## Computed exciton binding energies: crystals of four elements

HSE06+BSE calculations in VASP 6.6.1 give the exciton binding energies shown below for 7 crystals of four elements. These calculations use structures relaxed with rVV10. Mean atomic masses come directly from the formulas, not from the calculations.

```json
[
  {"crystal": "PbH9C3I", "structure": "P2_1/m", "binding energy of the lowest direct exciton (eV)": 0.9, "mean atomic mass (u)": 27.09},
  {"crystal": "H4SeCN2", "structure": "P2_12_12", "binding energy of the lowest direct exciton (eV)": 1.6, "mean atomic mass (u)": 15.38},
  {"crystal": "TeH4CN2", "structure": "P2_12_12", "binding energy of the lowest direct exciton (eV)": 0.9, "mean atomic mass (u)": 21.46},
  {"crystal": "SnH9C3I", "structure": "P2_1/m", "binding energy of the lowest direct exciton (eV)": 1.4, "mean atomic mass (u)": 20.77},
  {"crystal": "GeH9C3I", "structure": "P2_1/m", "binding energy of the lowest direct exciton (eV)": 1.7, "mean atomic mass (u)": 17.47},
  {"crystal": "H4CSN2", "structure": "P2_12_12", "binding energy of the lowest direct exciton (eV)": 2.0, "mean atomic mass (u)": 9.51},
  {"crystal": "H4CN2O", "structure": "P2_12_12", "binding energy of the lowest direct exciton (eV)": 2.9, "mean atomic mass (u)": 7.51}
]
```

In the series GeH9C3I 1.7 eV, SnH9C3I 1.4 eV, PbH9C3I 0.9 eV, the exciton binding energy decreases with each step down the group. A larger exciton binding energy mostly goes with a lower mean atomic mass. One case against the tendency is GeH9C3I versus H4SeCN2: exciton binding energy 1.7 eV against 1.6 eV, but mean atomic mass 17.47 u against 15.38 u, so the mean atomic mass of GeH9C3I is higher.